### Survey of crystals of space group P-6m2: elastic constant C44, volume per atom and transverse speed of sound

The table lists the elastic constant C44, volume per atom and transverse speed of sound of 10 crystals of space group P-6m2, all calculated with PET-OMAD-S in UPET.

| crystal | C44 (GPa) | volume per atom (Å³) | transverse speed of sound (km/s) |
|---|---|---|---|
| KSn2AsBr2 | 16.08 | 29.914 | 1.503 |
| Zr4AlIn | 44.27 | 20.824 | 2.611 |
| SiGe | 40.02 | 21.209 | 3.426 |
| HfAlWC | 126.43 | 14.391 | 3.032 |
| TiTaAg2 | 34.52 | 16.733 | 1.895 |
| Ru6WMo | 127.54 | 13.812 | 3.261 |
| CuIr3 | 109.72 | 13.556 | 2.776 |
| Al2CuPt | 68.48 | 14.159 | 2.274 |
| Ta2NbN3 | 184.59 | 10.649 | 3.896 |
| Sn2SbI | 22.80 | 32.690 | 1.611 |

There is a tendency for the elastic constant C44 to be lower in crystals whose volume per atom is larger. Zr4AlIn and TiTaAg2 go against the tendency. With 20.824 Å³ against 16.733 Å³, the volume per atom of Zr4AlIn is larger, while its elastic constant C44, 44.27 GPa, is higher than that of TiTaAg2, 34.52 GPa. The volume per atom ranges from 10.649 Å³ for Ta2NbN3 to 32.690 Å³ for Sn2SbI.